## Band gaps for crystals of three elements: calculated values

We computed band gaps with PBEsol+D3 in GPAW 26.7.0 for 15 crystals of three elements, and the table gives the results. The geometries come from an earlier relaxation with PBE+D3(BJ). The mean atomic mass simply comes from the formula and is not an output of the calculations.

```
crystal	mean atomic mass (u)	band gap (eV)
GaInSe2 (P-6m2)	86	0.397
ZnSn3O4 (I4mm)	61	1.197
MgSnO2 (P4mm)	44	1.437
In2SeS (P-6m2)	85	0.343
Sb8Se3S (P3m1)	104	0.000
B4PN3 (P-6m2)	15	0.319
AlHO2 (Pnma)	15	5.697
Bi3SbTe6 (Cm)	151	0.161
BPTe4 (I222)	92	0.000
In4Se3S (P3m1)	91	0.275
Sb2Te2Se (R-3m)	116	0.000
InB2As3 (P-6m2)	60	0.000
BPO4 (I222)	18	5.945
AlHO2 (Pmmn)	15	4.964
BPS4 (I222)	28	1.758
```

On the whole, a crystal with a larger band gap usually has a lower mean atomic mass. The tendency does not hold for MgSnO2 and B4PN3. The band gap is 1.437 eV for MgSnO2 and 0.319 eV for B4PN3, while the mean atomic mass is 44 u and 15 u respectively, so the mean atomic mass of MgSnO2 is higher.

The same thing happens with In4Se3S and InB2As3. Here In4Se3S has the larger band gap, 0.275 eV against 0.000 eV, yet its mean atomic mass is higher: 91 u for In4Se3S and 60 u for InB2As3. The 5 crystals that contain oxygen have a mean band gap of 3.848 eV, and the others one of 0.325 eV.